Calculated values of minimum direct gaps for 21 crystals that contain zinc are collected in the table. The calculations used HSE06@PBE in GPAW 26.7.0. The crystal structures were relaxed beforehand with another method, PBEsol. Only the formula is needed for the mean atomic mass, so this column is not a calculated result.

```
crystal         structure  minimum direct gap (eV)  mean atomic mass (u)
MgZnSi2O6            C2/c                     6.05                  24.2
MgZnO2              P-6m2                     3.85                  30.4
BaZnC2O6             R-3m                     5.19                  32.3
Mg3ZnS4             Pm-3m                     1.27                  33.3
ZnSiCS                R3m                     3.12                  34.4
ZrZn2SiO6              R3                     5.42                  34.6
KLiZnS2             I-4m2                     3.74                  35.1
Zn2AlGa3O8           R-3m                     4.74                  35.4
LiZn3SbO6            R-3c                     3.27                  38.3
MgZn3S4              P3m1                     3.56                  43.6
NaZn2TlF6            Pmm2                     5.67                  47.2
LiZnAs       half-Heusler                     1.55                  49.1
Zn3P2            P4_2/nmc                     1.01                  51.6
Zn5Cd3S8             P3m1                     2.32                  57.5
MgZn5Te2S4           P3m1                     1.00                  61.2
Zn2CdHgS4            P3m1                     1.81                  71.5
SrZnCdAs2            P3m1                     0.78                  83.1
ZnPbS2                R3m                     2.31                  84.2
Zn2TeSe                P2                     1.28                  84.3
Mg2Zn3HgTe6          P3m1                     1.35                 100.9
MgZnHgTe3            Imm2                     1.54                 112.2
```

On the whole, the crystals with a higher mean atomic mass are those with a smaller minimum direct gap, with some exceptions. NaZn2TlF6 runs against this: its mean atomic mass is higher than that of Mg3ZnS4 (47.2 u against 33.3 u), yet its minimum direct gap, 5.67 eV, is larger than the 1.27 eV of Mg3ZnS4. A mean minimum direct gap of 4.75 eV belongs to the 6 crystals that contain oxygen. For the remaining crystals it is 2.15 eV.

As with any calculation of this kind, there is no indication of whether all these crystals can be made. Some exist only on paper.